Calculated band gaps of crystals of two elements

The band gaps given here for 7 crystals of two elements were obtained by calculation, with r2SCAN+rVV10 as the method and VASP 6.6.1 as the code. A prior relaxation with r2SCAN+D3(BJ) provided the crystal structures on which these calculations are based. While the other values are calculated, the mean atomic mass is simply obtained from the chemical formula.

| crystal | structure | band gap (eV) | mean atomic mass (u) |
|---|---|---|---|
| InTe | R-3m | 0.60 | 121.2 |
| TiTe2 | CdI2 type | 0.00 | 101.0 |
| InSe | P-6m2 | 0.79 | 96.9 |
| BTe | R-3m | 1.55 | 69.2 |
| CuTe | Pmmn | 0.00 | 95.6 |
| VS2 | P6_3/mmc | 0.00 | 38.4 |
| SnSe2 | CdI2 type | 0.89 | 92.2 |

In this table, band gap and mean atomic mass show no clear relation to each other.